Computed minimum direct gaps for a set of crystals of three elements

What follows is a table of minimum direct gaps for 12 crystals of three elements, computed with GPAW 26.7.0 at the GLLB-SC level. The geometries come from an earlier relaxation with HSE06+D3 and were kept as they were for the present calculations. No calculation is needed for the mean atomic mass, which is obtained from the composition given by the formula.

```
crystal    structure  minimum direct gap (eV)  mean atomic mass (u)
Bi4P2Se3       P-3m1                     0.79                 126.1
Bi4As2Se3      P-3m1                     0.79                 135.9
Bi4Sb2Se3      P-3m1                     1.08                 146.3
AlIn2Se3          P1                     2.00                  82.3
Zr3SeS5           R3                     2.37                  57.0
Ga2SnI6           R3                     2.99                 113.3
H3SeC4        P2_1/c                     3.75                  16.3
GaHgCl4          P-1                     4.66                  68.7
MgH6C2        P2_1/c                     6.40                   6.0
SeCO             R3m                     6.49                  35.7
HgH6C2        P2_1/c                     6.92                  25.6
ZnH6C2        P2_1/c                     7.29                  10.6
```

For the 5 crystals that contain carbon, the mean minimum direct gap comes to 6.17 eV, against 2.10 eV for the other entries. Across the table, crystals with a larger minimum direct gap tend to have a lower mean atomic mass, although the trend is not strict. Set against H3SeC4, SeCO breaks the pattern: with 6.49 eV its minimum direct gap is larger than the 3.75 eV of H3SeC4, but with 35.7 u its mean atomic mass is higher than the 16.3 u of H3SeC4. Another case of this kind involves HgH6C2 and MgH6C2. With 6.92 eV, the minimum direct gap of HgH6C2 is larger than the 6.40 eV found for MgH6C2, and yet the mean atomic mass of HgH6C2 (25.6 u) is higher than that of MgH6C2 (6.0 u).